The table below lists the mean nearest-neighbour distance and band gap of 8 films with (010) faces, all calculated with r2SCAN in VASP.

| crystal | crystal structure | film | mean nearest-neighbour distance (Å) | band gap (eV) |
|---|---|---|---|---|
| WMo2(010) | Fmmm | 8.9 Å | 2.670 | 0.000 |
| Ga3Sb2As(010) | Imm2 | 6.3 Å | 2.535 | 0.332 |
| Al6NiPt2Ru3(010) | Cmmm | 12.8 Å | 2.532 | 0.000 |
| NiPdSi2(010) | Pmn2_1 | 5.4 Å | 2.326 | 0.000 |
| HfTiN(010) | Cmmm | 7.5 Å | 2.121 | 0.000 |
| ZrO2(010) | P2_1/c | 10.4 Å | 2.041 | 2.480 |
| TaNbO5(010) | P2_1/m | 9.6 Å | 1.877 | 2.482 |
| Nb2O5(010) | Pmmn | 12.8 Å | 1.859 | 1.722 |

On the whole, the band gap runs against the mean nearest-neighbour distance, with crystals of larger mean nearest-neighbour distance mostly showing a smaller band gap. A counterexample is provided by Ga3Sb2As(010), whose mean nearest-neighbour distance of 2.535 Å is larger than the 2.121 Å of HfTiN(010), while its band gap of 0.332 eV is larger than that of HfTiN(010), which is 0.000 eV. The mean nearest-neighbour distance ranges from 1.859 Å for Nb2O5(010) to 2.670 Å for WMo2(010).